### Calculated electron affinity and ionisation energy of single layers

The table lists the electron affinity and ionisation energy of 7 single layers, calculated with revPBE in GPAW. The structures had been relaxed beforehand with a different method, PBE.

| crystal | electron affinity (eV) | ionisation energy (eV) |
|---|---|---|
| FeCl3 | 6.60 | 7.2 |
| SnSe2 | 5.12 | 6.0 |
| SiGeSe2S2 | 5.73 | 5.8 |
| WMoSe2S2 | 3.79 | 5.4 |
| Sn3Te4Se2 | 5.18 | 5.3 |
| GeSe | 3.27 | 4.4 |
| GeTe | 3.28 | 4.2 |

At 6.60 eV, the electron affinity of FeCl3 is the largest. At 3.27 eV, that of GeSe is the smallest. Where the ionisation energy is higher, the electron affinity tends to be larger as well.

SnSe2 breaks this tendency: its ionisation energy is higher than that of SiGeSe2S2 (6.0 eV against 5.8 eV), yet its electron affinity is smaller (5.12 eV against 5.73 eV). Those that contain germanium, 3 in all, average 4.09 eV in electron affinity. The remaining crystals average 5.17 eV.